**Mean nearest-neighbour distance and surface energy for a set of films that contain carbon**

Please find below the mean nearest-neighbour distance and surface energy of 8 films that contain carbon, which I calculated with PET-OMAD-S in UPET.

```
crystal	crystal structure	film	mean nearest-neighbour distance (Å)	surface energy (J/m²)
TaNbCN(11-20)	P3m1	7.5 Å	2.10	3.20
Nb2C(11-20)	CdI2 type	4.7 Å	2.09	3.01
Ta2Nb4C3(110)	C2/m	8.9 Å	2.13	2.99
Zr2AlC(10-10)	P6_3/mmc	5.7 Å	2.35	2.06
TiVC2(110)	P4/mmm	16.8 Å	2.06	1.60
ScC(001)	rock salt	9.3 Å	2.30	1.38
Y2C(10-11)	R-3m	15.2 Å	2.40	0.94
Cs2GeCS(11-20)	P-6m2	3.6 Å	2.72	0.08
```

There is a general tendency for the mean nearest-neighbour distance to be smaller where the surface energy is higher. For TaNbCN(11-20) and TiVC2(110) the tendency is reversed. The surface energy is 3.20 J/m² for TaNbCN(11-20) and 1.60 J/m² for TiVC2(110), while the mean nearest-neighbour distance is 2.10 Å and 2.06 Å, so that the mean nearest-neighbour distance of TaNbCN(11-20) is larger despite its higher surface energy.

The surface energy ranges from 0.08 J/m² for Cs2GeCS(11-20) to 3.20 J/m² for TaNbCN(11-20). Taking separately the 3 crystals that contain niobium, I find a mean surface energy of 3.07 J/m², compared with 1.21 J/m² for the other crystals.